Below are 7 crystals of space group P4/nmm with their elastic constant C12 and lattice parameter a. All values were calculated with PBE+D3(BJ) in VASP.

| crystal | C12 (GPa) | a (Å) |
|---|---|---|
| Sb2Se | 25 | 3.596 |
| ZrSnTe | 76 | 4.050 |
| YIO | 29 | 3.914 |
| Bi2Te2O | 53 | 4.197 |
| LiBiSO | 63 | 3.891 |
| SnO | 83 | 3.838 |
| LaBiTe2O | 50 | 4.266 |

The elastic constant C12 is highest for SnO, at 83 GPa, and lowest for Sb2Se, at 25 GPa. There is no obvious link between the lattice parameter a and the elastic constant C12 here. The lattice parameter a hardly differs between YIO (3.914 Å) and LiBiSO (3.891 Å), whereas the elastic constant C12 does: 29 GPa for YIO, 63 GPa for LiBiSO.